Work function, surface energy and mean nearest-neighbour distance in a set of films with (110) faces

We calculated the work function, surface energy and mean nearest-neighbour distance of 7 films with (110) faces with PBEsol, using the unnamed code. The table shows the results.

| crystal | crystal structure | film | work function (eV) | surface energy (J/m²) | mean nearest-neighbour distance (Å) |
|---|---|---|---|---|---|
| RuO2(110) | rutile | 12.6 Å | 5.4 | 1.32 | 1.92 |
| PtSi(110) | Pnma | 4.5 Å | 5.1 | 1.66 | 2.34 |
| Fe(110) | bcc | 11.8 Å | 5.0 | 2.94 | 2.40 |
| TiAlCoRu(110) | F-43m | 4.2 Å | 4.6 | 2.57 | 2.39 |
| BaB6(110) | Pm-3m | 15.0 Å | 4.6 | 2.83 | 1.91 |
| TiSi(110) | Pnma | 4.7 Å | 4.5 | 2.05 | 2.46 |
| Ta2CN(110) | Cmc2_1 | 8.2 Å | 3.1 | 3.10 | 2.14 |

- The work function and the surface energy tend to move in opposite directions: a larger work function usually goes with a lower surface energy.
- The tendency does not hold for Fe(110) and TiSi(110). Although the work function of Fe(110) is larger (5.0 eV against 4.5 eV), its surface energy is higher (2.94 J/m² against 2.05 J/m²).
- Among these crystals, the work function is largest for RuO2(110) (5.4 eV) and smallest for Ta2CN(110) (3.1 eV).